The table below collects the density and mean nearest-neighbour distance for 18 crystals of space group I-42d, computed with PET-MAD-S 1.6 in UPET 0.3.1. Keep in mind that the mean atomic mass is not an output of the calculations, because the formula fixes it.

```
crystal  density (g/cm³)  mean nearest-neighbour distance (Å)  mean atomic mass (u)
Hg2TeS               7.6                                 2.65                   140
ZnSnAs2              5.5                                 2.50                    83
GaAuS2               6.5                                 2.35                    83
SiPb2N4              8.4                                 1.88                    71
GeSnP2               4.7                                 2.45                    63
Hf2SiN4              8.6                                 1.84                    63
CdGeP2               4.6                                 2.40                    62
SnS2                 3.6                                 2.41                    61
AgGaS2               4.7                                 2.36                    60
HfGe2N4              7.7                                 1.87                    54
GeS2                 3.1                                 2.23                    46
AgPN2                6.3                                 1.83                    42
NaGaS2               2.9                                 2.40                    39
Zr2SiN4              5.0                                 1.84                    38
SiS2                 2.3                                 2.14                    31
ZnBeO2               4.9                                 1.74                    27
TiSi2N4              3.6                                 1.77                    23
SiC2N4               3.7                                 1.52                    15
```

Of all the crystals here, Hg2TeS gives the largest mean nearest-neighbour distance, 2.65 Å, and SiC2N4 the smallest mean nearest-neighbour distance, 1.52 Å. There's a trend here: go to a larger mean nearest-neighbour distance and the mean atomic mass tends to be higher too.

One exception is NaGaS2 against Hf2SiN4: NaGaS2 has the larger mean nearest-neighbour distance (2.40 Å against 1.84 Å), yet its mean atomic mass is lower, 39 u against 63 u. Here is a group trend. Moving one element down its column of the periodic table, the mean nearest-neighbour distance grows each time: SiS2 2.14 Å, GeS2 2.23 Å, SnS2 2.41 Å.